We consider 9 sheets that contain platinum. For each of them, minimum direct gap and energy above the bulk were calculated with r2SCAN+D3(BJ), using VASP.

| crystal | form | minimum direct gap (eV) | energy above the bulk (J/m²) |
|---|---|---|---|
| ZrPtSe2S2 | 4 layers | 0.5 | 0.42 |
| ZrPtSn2Se8 | single layer | 0.7 | 0.30 |
| HfPtSe2S2 | 2 layers | 0.9 | 0.40 |
| PtSe2 | 3 layers | 0.9 | 0.45 |
| HfPtS4 | 2 layers | 1.4 | 0.30 |
| Pt2Sn2SeS7 | 2 layers | 1.7 | 0.32 |
| PtSn2S6 | 2 layers | 2.0 | 0.33 |
| Pt2Sn3S10 | single layer | 2.1 | 0.30 |
| Pt4SeS7 | single layer | 2.1 | 0.42 |

Sorting by the energy above the bulk does not put the minimum direct gap in any clear order. The two quantities appear unrelated here. Of the crystals in the table, 4 contain tin. Their average energy above the bulk is 0.31 J/m². For the remaining crystals the average is 0.40 J/m².